This table gives the maximum shift of a host atom, defect formation energy and outward shift of the neighbours of 7 point defects in crystals that contain nitrogen. All values were calculated with PBE using the unnamed code.

```
crystal   crystal structure                                             defect  max. shift of a host atom (Å)  defect formation energy (eV)  mean outward shift of neighbours (Å)
TiMo7N8                P3m1  Ti-on-Mo antisite (site 1 of 3), cell of 32 atoms                          0.053                          −2.3                                 −0.02
HfN               rock salt                        N vacancy, cell of 31 atoms                          0.029                           2.9                                 −0.01
HfMoN2                P-6m2                        N vacancy, cell of 35 atoms                          0.150                           0.4                                  0.00
Zr2Hf3N5               R-3m          N vacancy (site 2 of 3), cell of 29 atoms                          0.062                           3.0                                  0.05
Y2ScInN4             I4/mmm                        Y vacancy, cell of 31 atoms                          0.169                           8.7                                  0.10
AlN                P6_3/mmc                       Al vacancy, cell of 47 atoms                          0.187                           7.9                                  0.13
Zr3Hf3N8               Imm2         Zr vacancy (6-fold site), cell of 27 atoms                          0.219                          10.9                                  0.21
```

As a rule, though with some exceptions, I find a larger maximum shift of a host atom for crystals whose outward shift of the neighbours is larger. The tendency does not hold for the N vacancy in HfN and the Ti-on-Mo antisite in TiMo7N8. The outward shift of the neighbours of the N vacancy in HfN is larger (−0.01 Å, against −0.02 Å for the Ti-on-Mo antisite in TiMo7N8). Its maximum shift of a host atom is smaller (0.029 Å, against 0.053 Å). The Zr vacancy in Zr3Hf3N8 has the largest maximum shift of a host atom in the table, at 0.219 Å, while the smallest maximum shift of a host atom, 0.029 Å, belongs to the N vacancy in HfN.

The defects are neutral, and their energies are for atoms exchanged with the pure elements.